### Survey of formation energy and net spin moment per atom across crystals that contain aluminium

Listed below are the formation energy and net spin moment per atom of 9 crystals that contain aluminium, as obtained from calculations at the PBE+U level with VASP.

| crystal | structure | formation energy (eV/atom) | net moment per atom (μB) |
|---|---|---|---|
| GdAl4Ni | Cmcm | -0.54 | 0.00 |
| V2Al2Fe2O9 | P2 | -2.35 | 0.00 |
| EuAl4Pd | Pmma | -0.49 | 0.00 |
| Ca3Gd2Al9 | R3m | -0.34 | 0.00 |
| ScMnAl2O6 | Pc | -3.12 | 0.40 |
| TiAl2Ni3O8 | Pmc2_1 | -2.41 | 0.43 |
| NaMnAlO4 | P6_222 | -2.24 | 0.43 |
| MnAlCuF6 | P-31c | -2.92 | 0.56 |
| Eu6Al22Sn | Fm-3m | -0.16 | 1.51 |

- The formation energy ranges from -3.12 eV/atom for ScMnAl2O6 to -0.16 eV/atom for Eu6Al22Sn.
- No clear relation between formation energy and net spin moment per atom is apparent in this table.
- Taking separately the 3 crystals that contain manganese, one finds a mean formation energy of -2.76 eV/atom for them and of -1.05 eV/atom for the rest.